This table summarises the density and mean nearest-neighbour distance of 19 crystals that contain germanium. The values are not measured but were calculated with LDA in SIESTA 5.4.2.

\begin{tabular}{lrr}
\hline
crystal & density (g/cm³) & mean nearest-neighbour distance (Å) \\
\hline
Al2Ge2Te5 (P-3m1) & 5.9 & 2.829 \\
Al6SiGe (P-6m2) & 3.4 & 2.785 \\
Co3PtSiGe3 (Pm) & 9.8 & 2.319 \\
GeO2 (CdI2 type) & 5.5 & 1.922 \\
GePbTeC (R3m) & 8.3 & 2.283 \\
In2Ge2Te5 (P-3m1) & 6.7 & 2.901 \\
SiGeO4 (Pmma) & 2.4 & 1.641 \\
GeSnO2 (P4/nmm) & 6.1 & 2.150 \\
Ge7Sn (Cm) & 5.4 & 2.476 \\
Si7Ge4Sn (Cm) & 3.9 & 2.389 \\
LiInGe (half-Heusler) & 5.3 & 2.702 \\
SiGe7 (P-43m) & 5.0 & 2.422 \\
GeSn (I-4m2) & 7.0 & 2.837 \\
GeC3 (P-4m2) & 5.3 & 1.714 \\
GeSn (Pmna) & 5.6 & 2.560 \\
GeSnSe4 (P2/m) & 6.1 & 2.642 \\
LiPd2Ge (Heusler) & 9.2 & 2.577 \\
CdGeBr2O2 (Pmm2) & 5.8 & 2.186 \\
PdIrGe (P6\_3/mmc) & 14.5 & 2.540 \\
\hline
\end{tabular}

Comparing the density with the mean nearest-neighbour distance across the table reveals no consistent pattern.

Volumes calculated with LDA tend to be slightly smaller than measured ones, so the densities are correspondingly a little too high. Whether all of these crystals can actually be made is not something calculations of this kind reveal, and several exist only on paper.